## The band gap and effective electron mass of crystals of space group R3

The table below lists the calculated band gap and effective electron mass of 7 crystals of space group R3. All values were obtained with revPBE in VASP. Before these calculations, the structures were relaxed with a different method, PBEsol.

| crystal | band gap (eV) | electron mass (mₑ) |
|---|---|---|
| Ga7As3P4 | 1.37 | 0.084 |
| AlGaIn2O6 | 2.31 | 0.238 |
| AlGa2InO6 | 2.80 | 0.256 |
| HfZn2PbO6 | 1.61 | 0.290 |
| HfZn2GeO6 | 3.14 | 0.311 |
| HfZn2SiO6 | 3.58 | 0.360 |
| Sc2GaInO6 | 3.46 | 0.402 |

The spread in band gap is bounded by Ga7As3P4, at 1.37 eV, and HfZn2SiO6, at 3.58 eV. A larger effective electron mass usually goes along with a larger band gap, although the pattern is not strict. The tendency does not hold everywhere. For HfZn2PbO6, the effective electron mass is 0.290 mₑ, above the 0.238 mₑ of AlGaIn2O6, but the band gap of HfZn2PbO6, 1.61 eV, is smaller than that of AlGaIn2O6, 2.31 eV.